## Table of calculated band gaps for crystals of space group R3 that contain oxygen

Calculations with GPAW at the HSE06@PBE level yielded the band gaps reported below for 14 crystals of space group R3 that contain oxygen. Structural relaxation preceded these calculations and was done with PBE. Unlike the other columns, the mean atomic mass was obtained from the formula rather than from the calculations.

| crystal | mean atomic mass (u) | band gap (eV) |
|---|---|---|
| Mg5ZnO6 | 24 | 4.5 |
| YAl3O6 | 27 | 6.7 |
| Al2CdGeO6 | 33 | 4.2 |
| Li2ZrWO6 | 38 | 5.0 |
| LuYAl2O6 | 41 | 7.1 |
| KNaTaNbO6 | 43 | 4.1 |
| Li2HfWO6 | 47 | 4.9 |
| HfZn2GeO6 | 48 | 4.6 |
| LuGa3O6 | 48 | 4.3 |
| YGa2BiO6 | 53 | 3.9 |
| LuAl2BiO6 | 53 | 4.2 |
| BaSrLaRuO6 | 56 | 2.3 |
| BaCdSn2O6 | 58 | 2.7 |
| ZnHgSn2O6 | 60 | 2.0 |

A lower mean atomic mass is mostly found in crystals whose band gap is larger. This trend does not hold for every pair, however. Of LuYAl2O6 and Mg5ZnO6, LuYAl2O6 has the larger band gap (7.1 eV against 4.5 eV), yet its mean atomic mass (41 u) is higher than that of Mg5ZnO6 (24 u). The 3 crystals that contain yttrium have a mean band gap of 5.9 eV, while the remaining ones average 3.9 eV.